**Calculated density and volume per atom of crystals of space group P6/mmm**

We look at 10 crystals of space group P6/mmm in this table. The columns hold the density and volume per atom. Every value was calculated with the unnamed plane-wave code using PBE.

| crystal | density (g/cm³) | volume per atom (Å³) |
|---|---|---|
| Na2Be | 1.4 | 21.3 |
| W4Ge | 11.0 | 24.5 |
| Ba | 3.7 | 62.2 |
| NaRu3 | 8.4 | 16.2 |
| MgTlF4 | 6.0 | 14.0 |
| Yb | 8.1 | 35.3 |
| NbAu | 11.1 | 21.6 |
| Be2CdS2 | 2.8 | 23.4 |
| MgTl4 | 6.9 | 40.6 |
| TiBr2F | 3.4 | 27.3 |

Now compare volume per atom and density. In this table there is no clear relation between them. Density is the mean atomic mass divided by the volume per atom. With mass in u and volume in Å³, multiply by 1.6605 to get g/cm³.